The table lists electron affinity and band gap for 16 films that contain silicon, all calculated with PBE0@PBE in GPAW. Relaxation of the structures was done separately, with r2SCAN, ahead of these runs.

<table>
<tr><th>crystal</th><th>crystal structure</th><th>film</th><th>electron affinity (eV)</th><th>band gap (eV)</th></tr>
<tr><td>HfSiC2(11-20)</td><td>R3m</td><td>9.9 Å</td><td>2.320</td><td>2.19</td></tr>
<tr><td>SiGe(110)</td><td>zinc blende</td><td>9.8 Å, H-capped</td><td>2.836</td><td>2.31</td></tr>
<tr><td>Si2Sn(100)</td><td>I-4m2</td><td>6.1 Å, H-capped</td><td>2.953</td><td>2.32</td></tr>
<tr><td>Si2Ge3Sn(010)</td><td>Imm2</td><td>6.1 Å, H-capped</td><td>2.592</td><td>2.33</td></tr>
<tr><td>Si5Ge(100)</td><td>Imm2</td><td>5.8 Å, H-capped</td><td>2.668</td><td>2.86</td></tr>
<tr><td>Si3Sn(110)</td><td>C2/m</td><td>7.7 Å, H-capped</td><td>2.762</td><td>2.89</td></tr>
<tr><td>SiC(110)</td><td>zinc blende</td><td>7.7 Å, H-capped</td><td>2.387</td><td>3.68</td></tr>
<tr><td>LiSi2N3(110)</td><td>Cmc2_1</td><td>4.6 Å</td><td>1.194</td><td>5.26</td></tr>
<tr><td>SnSiO4(100)</td><td>P-42_1m</td><td>4.5 Å</td><td>4.378</td><td>5.30</td></tr>
<tr><td>Al2SiGeO7(010)</td><td>Cm</td><td>11.8 Å</td><td>3.227</td><td>5.59</td></tr>
<tr><td>SiO2(0001)</td><td>P3_221</td><td>9.1 Å</td><td>3.637</td><td>6.50</td></tr>
<tr><td>Li2SiO3(110)</td><td>Cmc2_1</td><td>14.0 Å</td><td>0.865</td><td>6.58</td></tr>
<tr><td>HfSiO4(110)</td><td>I4_1/amd</td><td>7.0 Å</td><td>2.642</td><td>6.86</td></tr>
<tr><td>SiGeO4(100)</td><td>P2_1</td><td>4.3 Å</td><td>3.089</td><td>7.04</td></tr>
<tr><td>ZrSiO4(110)</td><td>I4_1/amd</td><td>9.4 Å</td><td>2.378</td><td>7.07</td></tr>
<tr><td>Al2Si2O7(001)</td><td>C2/c</td><td>13.2 Å</td><td>1.131</td><td>7.19</td></tr>
</table>

Of all entries, SnSiO4(100) comes out with the largest electron affinity (4.378 eV) and Li2SiO3(110) with the smallest electron affinity (0.865 eV). Across these crystals, band gap and electron affinity do not follow each other in any evident way. Although LiSi2N3(110) and SnSiO4(100) hardly differ in band gap (5.26 eV versus 5.30 eV), their electron affinity values, 1.194 eV and 4.378 eV, are clearly different. Among the 4 crystals that contain tin, the mean electron affinity comes to 3.171 eV, while the others have a mean of 2.365 eV.